### Computed values of band gaps for crystals that contain silicon

The following table contains band gaps for 18 crystals that contain silicon. The values were calculated with GPAW 26.7.0 at the r2SCAN+D3(BJ) level. The geometries used here had been relaxed with PBE. Mean atomic masses are obtained from the formulas alone and were not calculated.

| crystal | band gap (eV) | mean atomic mass (u) |
|---|---|---|
| Li3SiC2 (Imm2) | 1.29 | 12.15 |
| SiO2 (P3_221) | 6.39 | 20.03 |
| SiO2 (P3_121) | 6.40 | 20.03 |
| Si3N4 (I-43d) | 4.69 | 20.04 |
| Si3N4 (Fd-3m) | 3.95 | 20.04 |
| Si3N4 (P6_3/m) | 4.94 | 20.04 |
| K2SiF6 (Fm-3m) | 8.15 | 24.47 |
| Si2GeO6 (C222) | 5.19 | 24.98 |
| Si2GeO6 (C2) | 5.29 | 24.98 |
| Si7SnC8 (P3m1) | 1.19 | 25.71 |
| SiGeO4 (P1) | 4.52 | 27.45 |
| ZnSiN2 (Pna2_1) | 3.72 | 30.37 |
| SiGeSnO6 (P1) | 3.49 | 35.05 |
| SiTeO4 (Cmmm) | 0.54 | 36.61 |
| Si4GeSnP8 (Pm) | 0.00 | 39.39 |
| Si4GeSnAs8 (Pm) | 0.00 | 64.50 |
| SiPbC2 (P3m1) | 0.43 | 64.83 |
| SiPbC2 (P6_3mc) | 0.90 | 64.83 |

The band gap is mostly smaller where the mean atomic mass is higher. This tendency is not followed by Si2GeO6 (C2) and Li3SiC2. Although Si2GeO6 (C2) has the higher mean atomic mass (24.98 u against 12.15 u), its band gap is larger (5.29 eV against 1.29 eV). The mean band gap amounts to 0.95 eV among the 4 crystals that contain carbon and to 4.09 eV among the rest.